## Computed maximum atomic spin moment and Fermi velocity across elemental crystals

Here are 8 elemental crystals with their maximum atomic spin moment and Fermi velocity. Every value was computed with PBE, and the runs were done in FLEUR. Structural relaxation was done in a separate step with PBEsol, ahead of these calculations.

```
crystal,structure,max. spin moment of an atom (μB),mean Fermi velocity (×10⁵ m/s)
Tm,hcp,1.21,0.34
Co,Cmcm,1.68,3.05
Co,I4/mmm,1.75,3.68
Gd,hcp,7.22,2.28
Ir,bcc,0.43,3.91
Co,fcc,1.69,3.84
Tb,hcp,5.89,0.86
Ni,P6/mmm,0.68,1.61
```

The largest maximum atomic spin moment belongs to Gd and the smallest maximum atomic spin moment to Ir, with 7.22 μB and 0.43 μB respectively. Across this set, knowing the Fermi velocity of a crystal says little about its maximum atomic spin moment.